We calculate the minimum direct gap and effective electron mass of 10 crystals that contain hafnium with optB88-vdW in CP2K and collect the values in the table below. All structures were relaxed with PBEsol before these calculations. The mean atomic mass is not a result of the calculations but follows from the formula.

```
crystal    structure  minimum direct gap (eV)  electron mass (mₑ)  mean atomic mass (u)
Rb4HfSe4       P-43m                    2.519                 0.4                  92.9
Hf4SeS7          R3m                    0.492                 0.3                  84.8
HfO2          P2_1/c                    4.123                 1.3                  70.2
HfSiC2        P6_3mc                    1.116                 0.3                  57.6
ZrHfO4         I-4m2                    4.397                 0.7                  55.6
ZrHfO4            Pc                    3.893                 1.4                  55.6
Zr3HfO8         Cmmm                    3.446                 0.9                  48.3
SrSc2HfO6       Imm2                    3.928                 1.4                  45.2
HfSi4C5         P3m1                    1.100                 0.6                  35.1
HfSi5C6         P3m1                    1.162                 0.5                  32.6
```

In most pairs of crystals, the one with the larger effective electron mass also has the larger minimum direct gap. ZrHfO4 (Pc) breaks the pattern relative to ZrHfO4 (I-4m2). Its effective electron mass is larger (1.4 mₑ against 0.7 mₑ), and still its minimum direct gap is smaller (3.893 eV against 4.397 eV). The tendency fails again for HfSi4C5 against Rb4HfSe4. With 0.6 mₑ, HfSi4C5 has a larger effective electron mass than Rb4HfSe4 with 0.4 mₑ, while its minimum direct gap, 1.100 eV, is smaller than the 2.519 eV of Rb4HfSe4. Of the crystals, 5 contain oxygen. Their mean minimum direct gap is 3.957 eV, compared with 1.278 eV for the rest.